### Crystals of space group P-4m2: effective electron mass, elastic constant C33 and Debye temperature

We calculated the effective electron mass, elastic constant C33 and Debye temperature of 13 crystals of space group P-4m2. The method was PBE, and the program was GPAW.

| crystal | electron mass (mₑ) | C33 (GPa) | elastic Debye temperature (K) |
|---|---|---|---|
| Cd2SeS | 0.081 | 61.71 | 199 |
| InAlSb2 | 0.027 | 65.37 | 230 |
| Al4BiSb3 | 0.050 | 70.96 | 258 |
| GaAlSb2 | 0.033 | 75.72 | 265 |
| AlInAs2 | 0.035 | 85.48 | 293 |
| Zn2SeS | 0.129 | 88.35 | 304 |
| GaAlAs2 | 0.059 | 101.63 | 350 |
| AlInP2 | 0.155 | 103.63 | 377 |
| Al4AsP3 | 0.314 | 119.31 | 489 |
| MgSnN2 | 0.109 | 164.87 | 482 |
| YGaN2 | 0.217 | 166.06 | 356 |
| AlBAs2 | 0.331 | 179.18 | 475 |
| SiGeC6 | 0.476 | 635.88 | 1207 |

The Debye temperature of SiGeC6 is the highest in this set, at 1207 K. At the other end, Cd2SeS has a Debye temperature of 199 K. Sorting by elastic constant C33 roughly sorts the crystals by Debye temperature as well. Where the elastic constant C33 is higher, the Debye temperature is usually higher. YGaN2 and Al4AsP3 run against this trend. YGaN2 has the higher elastic constant C33 (166.06 GPa against 119.31 GPa). Yet its Debye temperature is lower, at 356 K against 489 K.